## Table of maximum shift of a host atom and outward shift of the neighbours, oxygen vacancies

This table holds maximum shift of a host atom and outward shift of the neighbours for 18 oxygen vacancies, all calculated in SevenNet at the SevenNet-0+D3(BJ) level.

```
crystal     crystal structure                                                                defect  max. shift of a host atom (Å)  mean outward shift of neighbours (Å)
MgPbO2                   P4mm                                           O vacancy, cell of 31 atoms                           0.37                                  0.34
InGaZnO4                  R3m                   O vacancy (next to 1 Ga and 3 In), cell of 27 atoms                           0.26                                  0.05
ZnCdO2                    R3m                   O vacancy (next to 1 Cd and 3 Zn), cell of 27 atoms                           0.52                                  0.05
ZrHfTi2O8               I-4m2                             O vacancy (site 1 of 2), cell of 35 atoms                           0.69                                  0.04
HfO2                   Pca2_1                             O vacancy (3-fold site), cell of 23 atoms                           0.08                                  0.02
ZnSnO3                    R32                             O vacancy (site 1 of 2), cell of 39 atoms                           0.25                                  0.02
ZrHf3O8                  Pmm2                             O vacancy (site 3 of 6), cell of 23 atoms                           0.23                                  0.01
Ga4InCu3O8               Pmm2                             O vacancy (site 2 of 4), cell of 31 atoms                           0.56                                 −0.03
Cd2SnO4                  Pbam                             O vacancy (1-fold site), cell of 27 atoms                           0.05                                 −0.03
SiO2                 P4_2/mnm  O vacancy, +1.2% biaxial strain in the (001) plane, cell of 23 atoms                           0.18                                 −0.04
GeSn3O8                  Cmmm                             O vacancy (site 2 of 3), cell of 23 atoms                           0.18                                 −0.06
BaSn2PbO6                Amm2                             O vacancy (2-fold site), cell of 29 atoms                           0.43                                 −0.06
Mg3AlGaO6                 R3m                             O vacancy (site 3 of 6), cell of 43 atoms                           0.10                                 −0.09
TiGeO4                   Cmmm                   O vacancy (next to 1 Ge and 2 Ti), cell of 23 atoms                           0.72                                 −0.16
TiSiN2O                    Cc                                           O vacancy, cell of 29 atoms                           0.31                                 −0.23
Si3GeO8                    C2                             O vacancy (site 3 of 4), cell of 47 atoms                           1.10                                 −0.29
ZrHfGe2O8                 I-4                             O vacancy (site 1 of 2), cell of 23 atoms                           0.39                                 −0.39
CaCl2O4                     –                                    O vacancy, sheet, cell of 27 atoms                           0.67                                 −0.65
```

The largest maximum shift of a host atom in the table belongs to the O vacancy in Si3GeO8 (1.10 Å), the smallest to the O vacancy in Cd2SnO4 (0.05 Å). Maximum shift of a host atom and outward shift of the neighbours show no clear relation in this table.